The table lists the change in volume per atom and distance to the site's neighbours of 7 point defects in crystals that contain cadmium, calculated with PW91 in SIESTA.

| crystal | crystal structure | defect | change in volume (%) | mean distance to neighbours (Å) |
|---|---|---|---|---|
| Li2ZnCdP2 | R3m | 14.3% Bi | 2.53 | 3.004 |
| CdZnS2 | P3m1 | Mg-doped, cell of 36 atoms | 0.96 | 2.500 |
| ZnCdO2 | P3m1 | Fe-doped, cell of 36 atoms | 0.39 | 1.960 |
| Cd2As2O7 | C2/m | N-doped, cell of 33 atoms | 0.15 | 1.814 |
| CdPb3S4 | Pmmm | 16.7% Sb | -1.28 | 2.839 |
| Cd2SeS | P3m1 | 16.7% Ag | -1.43 | 2.638 |
| MgZn2Cd3S6 | P3m1 | Li-doped, cell of 36 atoms | -1.47 | 2.404 |

Ordering the crystals by distance to the site's neighbours does not produce a recognizable trend in the change in volume per atom. Crystals that contain sulfur, 4 in number, have a mean change in volume per atom of -0.80 %, whereas the others have one of 1.02 %.